## Net spin moment per atom and volume per atom of crystals of space group R32

Using VASP at the PBE+U level, we obtain the net spin moment per atom and volume per atom for 12 crystals of space group R32. The table below summarizes them.

| crystal | net moment per atom (μB) | volume per atom (Å³) |
|---|---|---|
| Fe3SbO4F3 | 0.000 | 21.6 |
| SrV2Bi2O7 | 0.000 | 18.9 |
| SrFe2Sb2O7 | 0.000 | 18.0 |
| SrV2B2O7 | 0.000 | 16.0 |
| Sr6FeNi3O12 | 0.273 | 13.3 |
| Ba3CaMn4O12 | 0.600 | 12.3 |
| Ca6V3FeO12 | 0.409 | 12.2 |
| Ca6FeCo3O12 | 0.227 | 11.3 |
| Mg6CrNi3O12 | 0.091 | 10.4 |
| YV3B4O12 | 0.100 | 10.4 |
| GdCr3B4O12 | 0.800 | 10.2 |
| GdGa3B4O12 | 0.350 | 10.0 |

The volume per atom and the net spin moment per atom largely run against each other: where the volume per atom is larger, the net spin moment per atom is usually smaller. Compare Ba3CaMn4O12 with Mg6CrNi3O12. The volume per atom of Ba3CaMn4O12 is larger (12.3 Å³ against 10.4 Å³), while its net spin moment per atom is larger (0.600 μB against 0.091 μB). GdCr3B4O12 and GdGa3B4O12 have nearly the same volume per atom, 10.2 Å³ and 10.0 Å³, yet their net spin moment per atom differs clearly: 0.800 μB against 0.350 μB.